## Data set of crystals that contain carbon with Poisson's ratio, shear modulus and bulk modulus

This table lists 11 crystals that contain carbon with their Poisson's ratio, shear modulus and bulk modulus. All values were calculated with PET-MAD-S 1.6 in UPET.

```
crystal                    Poisson's ratio  shear modulus (GPa)  bulk modulus (GPa)
Ti2W3CN4 (P3m1)                      0.229                181.7                 274
NbMoCN (Pmm2)                        0.231                175.0                 266
Hf4TiC2N3 (R3m)                      0.213                159.2                 224
Zr2HfCN2 (P3m1)                      0.215                147.0                 209
Ta3Al3C5 (P6_3/mmc)                  0.222                141.1                 206
Zr3Hf3C4N2 (P321)                    0.239                138.1                 219
Si9GeC4 (Cm)                         0.222                 90.9                 133
NbWAsC (Pmma)                        0.314                 78.1                 184
Zn2C (Pnnm)                          0.276                 69.2                 132
GeSn4C3 (P-43m)                      0.280                 51.8                 100
NaMoC3 (cubic perovskite)            0.345                 48.7                 141
```

At the top end of the bulk modulus range stands Ti2W3CN4 with 274 GPa. The bottom end is GeSn4C3 with 100 GPa. A higher shear modulus usually goes with a higher bulk modulus in this table, with some exceptions. Not every pair follows this. Zn2C has a higher shear modulus than NaMoC3, 69.2 GPa against 48.7 GPa, yet its bulk modulus is lower: 132 GPa against 141 GPa.